Computed band gaps for crystals that contain germanium

The following table holds band gaps of 10 crystals that contain germanium, as computed with HSEsol in VASP 6.6.1. Before these calculations, another method, PBE, relaxes the crystal structures. Unlike the other columns, the mean atomic mass is read off the formula rather than computed.

```
crystal,mean atomic mass (u),band gap (eV)
TiSi2GeN4O2 (P1),26,4.0
SiGeO4 (P6_3),27,6.1
BaSi3GeO9 (P-6c2),31,5.7
GeO2 (Fd-3m),35,4.6
ZrGe2O6 (C222),37,5.6
Si8GeSn (R3m),42,0.5
HfGe3O8 (C2/m),44,3.3
HfSiGeSnO8 (Imm2),44,3.4
Si2Ge3Sn (I-4m2),65,0.7
SiGe2Sn (P-4m2),73,0.4
```

SiGeO4 has the largest band gap in the table, at 6.1 eV, and SiGe2Sn the smallest, at 0.4 eV. We see a general tendency for a larger band gap to go with a lower mean atomic mass. Compare BaSi3GeO9 with TiSi2GeN4O2: the band gap of BaSi3GeO9 is larger (5.7 eV against 4.0 eV), and still its mean atomic mass is higher, at 31 u against 26 u. Among these crystals, 7 contain oxygen. Their band gap averages 4.7 eV, while the rest average 0.5 eV.

These calculations do not show whether all of these crystals can be made, and some exist only on paper.